**Crystals that contain selenium compared by density and density of states near the Fermi level**

The table lists the density and density of states near the Fermi level of 13 crystals that contain selenium, calculated with AM05 in Quantum ESPRESSO.

```
crystal   structure  density (g/cm³)  DOS within 0.2 eV of the Fermi level (states/eV per atom)
SiSe2         Fd-3m             2.08                                                        0.9
BiSe      rock salt             8.57                                                        0.7
SbSe      rock salt             6.47                                                        0.7
NiCuTeSe        R3m             8.00                                                        0.6
ScSe      rock salt             5.23                                                        0.6
Hg2TeSe      P4/mmm             9.97                                                        0.5
Zn4TeSe3      Pm-3m             6.68                                                        0.4
LiInSe       P4/mmm             4.46                                                        0.3
HgPbSeS      P4/mmm             8.80                                                        0.3
Cd4TeSe3      Pm-3m             7.16                                                        0.3
BaTiSe3        P4mm             5.56                                                        0.3
ZnPbSeS      P4/mmm             7.09                                                        0.2
CdPbSeS      P4/mmm             7.37                                                        0.2
```

Knowing the density of a crystal in this table says little about its density of states near the Fermi level.